What follows is a table of change in volume per atom and distance to the site's neighbours for 12 point defects in crystals that contain lead, computed with PET-OMAD-S in UPET.

```
crystal,crystal structure,defect,change in volume (%),mean distance to neighbours (Å)
PdPb2,I4/mcm,"Sn-doped, cell of 24 atoms",-0.6,3.3678
La4Pb3,I-43d,"Ga-doped, cell of 28 atoms",-1.2,3.2338
SrPb3Se2S2,R-3m,"Ba-doped, cell of 32 atoms",1.1,3.1585
Sc5Pb3,P6_3/mcm,"Sb-doped, cell of 32 atoms",-0.6,3.1359
CdPbSe2,R-3m,"Ag-doped, cell of 28 atoms",-2.5,2.8991
Sn4PbSe5,I4/mmm,12.5% Cu,-1.8,2.8159
Si11Pb,P3m1,"As-doped, cell of 48 atoms",0.3,2.4529
PbSe2,I4/mcm,"As-doped, cell of 24 atoms",-0.2,2.4030
GePb3C2,P3m1,25% B,0.7,2.3292
PbO2,rutile,12.5% C,4.0,2.2780
Si3Pb3N8,C2,12.5% S,9.1,2.2523
SiGePbC,R3m,25% N,1.3,1.7674
```

- Sn-doped PdPb2 has the largest distance to the site's neighbours here (3.3678 Å), and SiGePbC with 25% N the smallest (1.7674 Å).
- Mostly, the crystals with a larger change in volume per atom show a smaller distance to the site's neighbours.
- Not every crystal follows the trend. For Sn-doped PdPb2 the change in volume per atom is -0.6 %, larger than the -2.5 % of Ag-doped CdPbSe2, and still its distance to the site's neighbours (3.3678 Å) is larger than that of Ag-doped CdPbSe2 (2.8991 Å).
- Mean distance to the site's neighbours: 2.1575 Å for the 3 crystals that contain silicon, 2.8468 Å for all the others.